Crystals of three elements and their calculated net spin moments per atom

For 12 crystals of three elements, the net spin moments per atom were calculated with r2SCAN, using VASP 6.6.1, and the results are collected in the table. Before these calculations, the crystal structures had been relaxed with PBEsol. No calculation enters the mean atomic mass, which follows from the composition given by each formula.

<table>
<tr><th>crystal</th><th>net moment per atom (μB)</th><th>mean atomic mass (u)</th></tr>
<tr><td>CeB3C3 (R3m)</td><td>0.11</td><td>29.80</td></tr>
<tr><td>LiVBr4 (I4_1md)</td><td>0.33</td><td>62.92</td></tr>
<tr><td>Fe2SiGe (P-6m2)</td><td>0.89</td><td>53.10</td></tr>
<tr><td>Cr6Sb5P (R32)</td><td>1.44</td><td>79.31</td></tr>
<tr><td>FeNi6Pt (Fm-3m)</td><td>0.98</td><td>75.39</td></tr>
<tr><td>Mn2SeS (R-3m)</td><td>0.00</td><td>55.23</td></tr>
<tr><td>ZnCr2Se4 (spinel)</td><td>0.86</td><td>69.32</td></tr>
<tr><td>TiVO4 (Pnc2)</td><td>0.17</td><td>27.13</td></tr>
<tr><td>Al2Co3Ir3 (P-6m2)</td><td>0.86</td><td>100.93</td></tr>
<tr><td>Al2Co3Ni3 (P-6m2)</td><td>0.62</td><td>50.86</td></tr>
<tr><td>TiTa3Co8 (P-4m2)</td><td>0.91</td><td>88.52</td></tr>
<tr><td>TiMn3O6 (R3)</td><td>0.30</td><td>30.87</td></tr>
</table>

Crystals with a larger net spin moment per atom tend to have a higher mean atomic mass as well. Compare FeNi6Pt with Al2Co3Ir3: although FeNi6Pt has the larger net spin moment per atom, 0.98 μB as opposed to 0.86 μB, its mean atomic mass (75.39 u) is lower than that of Al2Co3Ir3 (100.93 u). The tendency is broken by TiMn3O6 and Mn2SeS as well. Here the larger net spin moment per atom belongs to TiMn3O6, 0.30 μB as opposed to 0.00 μB, whereas the mean atomic mass is lower for TiMn3O6 (30.87 u) than for Mn2SeS (55.23 u). The net spin moment per atom spans from 0.00 μB for Mn2SeS to 1.44 μB for Cr6Sb5P.